**Crystals that contain tellurium: calculated transverse speed of sound, Poisson's ratio, Young's modulus and longitudinal speed of sound**

Calculations with revPBE+D3(BJ) in CP2K provide the transverse speed of sound, Poisson's ratio, Young's modulus and longitudinal speed of sound of the 6 crystals that contain tellurium compiled below.

| crystal | structure | transverse speed of sound (km/s) | Poisson's ratio | Young's modulus (GPa) | longitudinal speed of sound (km/s) |
|---|---|---|---|---|---|
| Cd4TeSe3 | P-43m | 1.4 | 0.40 | 29.92 | 3.35 |
| Cd4Te3Se | P-43m | 1.4 | 0.38 | 31.74 | 3.23 |
| Cd2HgTe2Se | I-4m2 | 1.3 | 0.38 | 31.75 | 3.06 |
| Cd5TeSe4 | I-4m2 | 1.4 | 0.39 | 32.80 | 3.37 |
| Cd2TeSe | P-4m2 | 1.5 | 0.38 | 33.84 | 3.32 |
| AgTeSe2 | I4/mmm | 2.0 | 0.33 | 78.21 | 3.99 |

With 3.99 km/s, AgTeSe2 shows the highest longitudinal speed of sound of the crystals listed, whereas Cd2HgTe2Se shows the lowest longitudinal speed of sound, 3.06 km/s. Across the table, transverse speed of sound and longitudinal speed of sound tend to increase together: crystals with a higher transverse speed of sound mostly have a higher longitudinal speed of sound. The tendency does not hold for Cd2TeSe relative to Cd5TeSe4: with 1.5 km/s against 1.4 km/s, Cd2TeSe has the higher transverse speed of sound, but its longitudinal speed of sound of 3.32 km/s is lower than that of Cd5TeSe4, 3.37 km/s.